### Calculated volume per atom and effective hole mass of crystals that contain aluminium

For 16 crystals that contain aluminium, the table shows volume per atom and effective hole mass. These are results of r2SCAN calculations run in the unnamed plane-wave code. The column of mean atomic mass needs no calculation, only the formula.

| crystal | mean atomic mass (u) | volume per atom (Å³) | hole mass (mₑ) |
|---|---|---|---|
| AlTlAsP (Pmm2) | 84 | 24.97 | 0.1 |
| AlGa2Ag3Se6 (C2) | 80 | 24.75 | 0.3 |
| AlGa5As6 (R3) | 69 | 22.78 | 0.2 |
| AlInBAs3 (Cm) | 63 | 21.06 | 0.2 |
| Al2SbP (P3m1) | 52 | 24.72 | 0.3 |
| Al4SbAs2P (Cm) | 51 | 23.78 | 0.3 |
| AlGa5P6 (C222) | 47 | 20.31 | 0.2 |
| LaLuAl2O6 (R32) | 46 | 10.45 | 1.0 |
| Al5Ga2InAs2P6 (P1) | 45 | 21.66 | 0.3 |
| Al2GaAsP2 (Imm2) | 43 | 21.23 | 0.3 |
| GaAlP2 (Cm) | 40 | 20.76 | 0.3 |
| Al2GaInN4 (P-6m2) | 37 | 11.57 | 0.6 |
| YScAlN3 (C2/c) | 34 | 11.61 | 0.4 |
| YSc8AlGa2N12 (C2/m) | 33 | 11.12 | 0.4 |
| MgAl2SnO6 (R32) | 29 | 9.52 | 0.8 |
| AlN (rock salt) | 20 | 8.24 | 0.6 |

The smallest volume per atom is that of AlN, 8.24 Å³. The largest is that of AlTlAsP, 24.97 Å³. The tendency is for the mean atomic mass to be higher in crystals whose volume per atom is larger. One exception: Al2GaAsP2 has a larger volume per atom than AlGa5P6, 21.23 Å³ against 20.31 Å³, but a lower mean atomic mass, 43 u against 47 u. Taking the 4 crystals that contain nitrogen, the volume per atom averages 10.63 Å³, against 20.50 Å³ for the remainder. For AlTlAsP and Al2SbP the volume per atom is nearly equal, 24.97 Å³ against 24.72 Å³, whilst the mean atomic mass is 84 u against 52 u. Not all of these crystals need be possible to make. Some of them exist only on paper, and calculations like these cannot tell which.